## Lattice parameter a and density of crystals with the rock-salt structure

For 8 crystals with the rock-salt structure, we calculated the lattice parameter a and density. The calculations used revPBE+D3(BJ) and were carried out in GPAW. The mean atomic mass is not a computed result. It follows directly from each formula.

```
crystal  mean atomic mass (u)  a (Å)  density (g/cm³)
LiCl                       21   5.02              2.2
TiC                        30   4.28              5.1
ZrC                        52   4.65              6.8
NbC                        52   4.42              8.1
ZrN                        53   4.53              7.5
ZrS                        62   5.13              6.1
YSb                       105   6.09              6.2
SnTe                      123   6.25              6.7
```

At the top of the lattice parameter a scale sits SnTe, with 6.25 Å. At the bottom sits TiC, with 4.28 Å. In most cases, the crystals with the higher mean atomic mass also show the larger lattice parameter a.

NbC and LiCl go against this tendency. NbC has the higher mean atomic mass, 52 u against 21 u. Yet its lattice parameter a is smaller, 4.42 Å against 5.02 Å. Among the crystals, 3 contain carbon. Their mean lattice parameter a is 4.45 Å, compared with 5.40 Å for the others.